Band gap, effective electron mass, density and effective hole mass of crystals that contain sulfur

Using VASP at the r2SCAN level, we obtained the band gap, effective electron mass, density and effective hole mass of 13 crystals that contain sulfur, as listed below.

```
crystal             band gap (eV)  electron mass (mₑ)  density (g/cm³)  hole mass (mₑ)
K3SbS4 (I-43m)                2.7                 0.6             2.62           1.570
Sc2ZnS4 (spinel)              0.9                 0.3             3.25           0.469
Rb2Li2SeS (P4mm)              3.2                 0.3             3.28           1.070
Zn2CdS3 (P3m1)                1.9                 0.2             4.39           0.559
Cd12TeSe2S9 (P31m)            0.9                 0.1             4.97           0.376
ZnCd2HgS4 (P3m1)              1.1                 0.1             5.33           0.349
Zn3CdHg2S6 (P1)               1.3                 0.1             5.55           0.353
ScInAu2S4 (P222_1)            1.4                 1.1             5.78           0.681
AlAuSeS (Cc)                  1.9                 0.5             6.02           0.441
Hf2Si2SO7 (Cm)                3.9                 1.6             6.40           1.520
Pb4Se3S (P-6m2)               1.5                 0.3             6.48           0.276
ZnHg3S4 (P6_3mc)              0.4                 0.1             6.79           0.157
Hg2Pb3S5 (C2/m)               0.4                 0.2             8.04           0.647
```

Across the table, band gap and effective electron mass broadly rise together. For Rb2Li2SeS and ScInAu2S4, the trend does not hold: the band gap is 3.2 eV for Rb2Li2SeS and 1.4 eV for ScInAu2S4, whereas the effective electron mass is 0.3 mₑ and 1.1 mₑ, respectively, so the effective electron mass of Rb2Li2SeS is smaller. Separating the 4 crystals that contain mercury from the rest gives mean band gaps of 0.8 eV and 2.0 eV, respectively.